## Minimum optical phonon frequency, elastic constant C11 and elastic constant C12 in crystals of space group P3m1

Calculations with PBEsol in SIESTA give the minimum optical phonon frequency, elastic constant C11 and elastic constant C12 shown here. The set holds 19 crystals of space group P3m1.

```
crystal	min. optical phonon at Γ (cm⁻¹)	C11 (GPa)	C12 (GPa)
Hg2SeS	14.4	72	55.24
Zn2TeS	52.1	94	45.75
LuYO3	120.6	261	151.15
GaBSbAs	33.1	122	57.43
Zn2PI	51.9	95	39.66
CaZn2SbAs	71.4	111	37.11
LiYTeSe	100.7	85	27.05
Al3SbAs2	51.9	116	39.42
GaBN2	260.9	416	158.34
ZnHg2S3	23.3	95	61.41
Si5Pb	51.0	120	50.51
AlCuAg	82.5	193	103.78
SiGeSn2	36.4	74	39.72
B2PN	266.1	461	84.75
AlGaSbAs	51.0	112	40.87
AlGaPN	111.2	197	76.27
ScAgS2	65.5	116	56.88
InCuSeS	35.8	82	53.84
ScInN2	121.6	219	120.02
```

Of all the crystals here, B2PN has the highest minimum optical phonon frequency. Its value is 266.1 cm⁻¹. The lowest minimum optical phonon frequency is that of Hg2SeS, 14.4 cm⁻¹. In most cases, the minimum optical phonon frequency is higher when the elastic constant C11 is higher. This is a tendency, not a law. GaBSbAs goes against this. Its elastic constant C11 is higher than that of LiYTeSe, 122 GPa against 85 GPa. Yet its minimum optical phonon frequency is lower: 33.1 cm⁻¹ against 100.7 cm⁻¹.